Computed elastic constant C13 and volume per atom for crystals of space group P3m1

PET-OMat-S calculations performed in UPET 0.3.1 provide the elastic constant C13 and volume per atom of the 12 crystals of space group P3m1 collected here.

```
crystal      C13 (GPa)  volume per atom (Å³)
TiTa2CrN4       170.68                  12.4
NiPdRuSi6       132.47                  14.9
NiWMo           117.28                  14.6
TiWC2            92.88                  11.8
Al4In4AsN7       77.14                  14.6
FeCo2Ni          70.95                  11.0
Mg7CdTe2S6       31.67                  26.0
Mg3Zn2CdSe6      30.58                  26.3
Al3SbAs2         30.47                  25.7
Zn5Hg3Se8        30.21                  26.2
KNaSn7           24.49                  31.2
In2SbAs          22.23                  33.1
```

Among these crystals, TiTa2CrN4 has the highest elastic constant C13 (170.68 GPa) and In2SbAs the lowest elastic constant C13 (22.23 GPa). Volume per atom and elastic constant C13 are negatively correlated in this set: crystals whose volume per atom is larger mostly have a lower elastic constant C13.

The trend does not hold for NiPdRuSi6 and FeCo2Ni. Although the volume per atom of NiPdRuSi6, 14.9 Å³, is larger than that of FeCo2Ni, 11.0 Å³, the elastic constant C13 of NiPdRuSi6 (132.47 GPa) is higher than that of FeCo2Ni (70.95 GPa). The mean elastic constant C13 is 106.90 GPa for the 3 crystals that contain nickel and 56.71 GPa for all other crystals in the table.